### Computed minimum direct gaps for a set of crystals of space group R3m

This table gives calculated minimum direct gaps for 7 crystals of space group R3m. The method is AM05, and the program is SIESTA 5.4.2. The geometries are those obtained by relaxing each crystal with rev-vdW-DF2. No calculation enters the mean atomic mass, which is fixed by the formula of each crystal.

```
crystal    mean atomic mass (u)  minimum direct gap (eV)
Ge2Bi2Te5                133.47                     0.36
CdSnS2                    73.81                     0.97
GeSb2Te3S                104.43                     0.33
ZnSnS2                    62.05                     1.18
HgSnS2                    95.86                     0.66
PbSnS2                    97.51                     0.95
WS2                       82.65                     1.90
```

Crystals with a larger minimum direct gap mostly have a lower mean atomic mass. Compare Ge2Bi2Te5 with GeSb2Te3S: a larger minimum direct gap for Ge2Bi2Te5 (0.36 eV against 0.33 eV) comes with a higher mean atomic mass (133.47 u against 104.43 u). In the series ZnSnS2 1.18 eV, CdSnS2 0.97 eV, HgSnS2 0.66 eV, only one element changes, moving down its group, and each step lowers the minimum direct gap.